We calculated the density of states near the Fermi level and work function of 16 films with (110) faces with RPBE, using SIESTA. The results are shown in the table below. The crystal structures used here were relaxed beforehand with a different method, PBE.

| crystal | crystal structure | film | DOS within 0.2 eV of the Fermi level (states/eV per atom) | work function (eV) |
|---|---|---|---|---|
| Fe4Ni3(110) | C2/m | 7.9 Å | 1.02 | 4.09 |
| TaWMo(110) | Fmm2 | 3.9 Å | 1.21 | 3.69 |
| TiCo2Hg(110) | Heusler | 8.6 Å | 0.99 | 3.57 |
| Fe2CoNi(110) | Pmmm | 8.2 Å | 1.16 | 4.38 |
| CaAl2C2(110) | P2/m | 10.0 Å | 0.22 | 2.97 |
| HfTiSi4(110) | F222 | 8.5 Å | 0.60 | 3.67 |
| MnZnPd2(110) | Pmmm | 9.0 Å | 0.37 | 4.23 |
| CoGe(110) | C2/m | 10.7 Å | 0.79 | 4.45 |
| ZrS(110) | P4/nmm | 5.1 Å | 0.56 | 3.04 |
| VCo2Si(110) | Heusler | 8.0 Å | 0.74 | 4.27 |
| NbMo(110) | CsCl type | 6.8 Å | 1.17 | 4.06 |
| ScTaGe4(110) | F222 | 8.9 Å | 0.53 | 3.52 |
| Ni2RuSi6(110) | Immm | 9.5 Å | 0.36 | 4.87 |
| Ti2Zn(110) | I4/mmm | 10.6 Å | 1.34 | 3.31 |
| CrAu4(110) | I4/m | 9.3 Å | 0.40 | 4.52 |
| Cr3Se4(110) | C2/m | 7.0 Å | 0.39 | 4.78 |

Sorting the crystals by density of states near the Fermi level does not bring any order into the work function. In this table, the two properties are not clearly related. If we pick out the 3 crystals that contain nickel, their mean work function comes to 4.45 eV. The others have a mean work function of 3.85 eV.